Distance to the site's neighbours and change in volume per atom of point defects in crystals that contain tellurium

Below are distance to the site's neighbours and change in volume per atom for 11 point defects in crystals that contain tellurium. The values come from rev-vdW-DF2 calculations run in VASP 6.6.1.

```
crystal     crystal structure                                              defect  mean distance to neighbours (Å)  change in volume (%)
NbWTeSe3                 P3m1                          Bi-doped, cell of 24 atoms                             2.83                   4.5
Ge2Sb2Te5               P-3m1                                               20% I                             3.22                   3.3
MoTe2                P6_3/mmc                           Y-doped, cell of 24 atoms                             2.93                   2.5
Ti2TeSe2S                P3m1                          Nb-doped, cell of 24 atoms                             2.69                  -0.1
TaMoTe3S                 P3m1                                            16.7% Bi                             2.96                  -0.4
Te                     P3_221   3.7% Bi, +1.6% biaxial strain in the (0001) plane                             3.00                  -0.5
ScGeSbTe4                 R3m                          Bi-doped, cell of 28 atoms                             2.97                  -0.9
TiMoTe4                 P-6m2  6.25% Sb, +1.5% biaxial strain in the (0001) plane                             2.77                  -1.0
Pt2TeSeS2                P3m1                           P-doped, cell of 24 atoms                             2.43                  -1.4
Ge8TeSe5S2                 Pm                                               10% P                             2.45                  -2.0
ZrTeSe                  P-6m2                                              25% Sb                             3.08                  -2.2
```

Bi-doped NbWTeSe3 has the largest change in volume per atom in the table, 4.5 %. ZrTeSe with 25% Sb has the smallest, -2.2 %. Across these crystals, distance to the site's neighbours does not follow change in volume per atom in any clear way.